## Computed lattice parameter c, minimum direct gap and volume per atom across crystals of space group Cm that contain oxygen

Here we look at 7 crystals of space group Cm that contain oxygen. Their lattice parameter c, minimum direct gap and volume per atom were calculated in GPAW 26.7.0 with r2SCAN, and the table below shows the results.

```
crystal	c (Å)	minimum direct gap (eV)	volume per atom (Å³)
Sc2TiGeO7	5.06	4.730	12.82
Sc2HfGeO7	5.24	5.158	13.53
Mg2TiSiO6	5.71	4.232	10.87
KPH2SO3	5.92	5.347	14.32
KPH2SeO3	6.07	4.607	14.97
KPTeH2O3	6.44	3.623	16.58
YAlO3	6.62	2.885	12.36
```

On the whole, the lattice parameter c falls as the minimum direct gap rises: where the minimum direct gap is larger, the lattice parameter c is usually smaller. Not every pair follows the trend. Compare KPH2SO3 and Sc2TiGeO7: the minimum direct gap is 5.347 eV for KPH2SO3 and 4.730 eV for Sc2TiGeO7, while the lattice parameter c is 5.92 Å and 5.06 Å, so here the lattice parameter c is larger for the crystal whose minimum direct gap is larger. The minimum direct gap is largest for KPH2SO3, at 5.347 eV, and smallest for YAlO3, at 2.885 eV.